## Table of electron affinity, ionisation energy and minimum direct gap for films that contain gallium

The table below lists the electron affinity, ionisation energy and minimum direct gap of 12 films that contain gallium, as calculated with r2SCAN+rVV10 in VASP. The calculations use structures that had previously been relaxed with r2SCAN.

```
crystal           crystal structure    film  electron affinity (eV)  ionisation energy (eV)  minimum direct gap (eV)
ScAl2GaO6(10-10)              P-3m1  10.9 Å                    3.30                    6.26                      3.0
Ga2O3(0001)                    R-3c   4.5 Å                    3.48                    6.33                      2.9
GaBN2(11-20)                   P3m1   5.7 Å                    3.16                    5.38                      2.2
Ga3AsN2(110)                 Cmc2_1  10.3 Å                    4.15                    5.66                      1.7
Ga2SbAs(11-20)                 P3m1   8.3 Å                    3.88                    5.18                      1.5
AlGa2As3(11-20)                P3m1  10.0 Å                    4.27                    5.34                      1.5
Al2GaN3(11-20)                P-3m1   8.7 Å                    4.02                    4.88                      0.9
Ga2AsN(11-20)                   R3m   7.2 Å                    4.40                    5.18                      0.8
GaSb(10-10)                wurtzite  15.2 Å                    4.03                    4.64                      0.8
Ga2InSb3(100)                 I-4m2   8.8 Å                    4.02                    4.71                      0.7
GaIn2Sb3(010)                  Imm2  13.5 Å                    4.15                    4.65                      0.6
GaInS3(110)                    C2/m  11.0 Å                    5.28                    5.76                      0.5
```

A tendency can be seen in the table: a larger electron affinity mostly comes with a smaller minimum direct gap. Not every pair follows this pattern. For AlGa2As3(11-20) the electron affinity is 4.27 eV and for Ga2InSb3(100) it is 4.02 eV, so AlGa2As3(11-20) has the larger electron affinity, yet the minimum direct gap of AlGa2As3(11-20), 1.5 eV, is larger than the 0.7 eV of Ga2InSb3(100). A mean electron affinity of 4.48 eV is found for the 3 crystals that contain indium, compared with 3.85 eV for the rest.